This table holds the elastic constant C12 and elastic constant C44 of 6 crystals of space group Fm-3m that contain silver. All values were computed in GPAW 26.7.0 at the r2SCAN level.

```
crystal	C12 (GPa)	C44 (GPa)
Cs2AgBiBr6	16.2	8
Cs2InAgBr6	18.4	10
Cs2AgAsBr6	18.1	11
Ag3Sn	88.1	43
LiAg7	79.7	50
AlAg3	109.0	54
```

The highest elastic constant C12 in the set belongs to AlAg3 at 109.0 GPa, the lowest to Cs2AgBiBr6 at 16.2 GPa. Sorting by elastic constant C12 roughly sorts by elastic constant C44 as well, in the same direction.

One case against the tendency: Cs2InAgBr6 has an elastic constant C12 of 18.4 GPa and Cs2AgAsBr6 one of 18.1 GPa, but the elastic constant C44 of Cs2InAgBr6 (10 GPa) is lower than that of Cs2AgAsBr6 (11 GPa). The 3 crystals that contain bromine have a mean elastic constant C12 of 17.6 GPa, the others one of 92.3 GPa. Calculations of this kind do not show whether all of these crystals can be made. Some of them exist only on paper.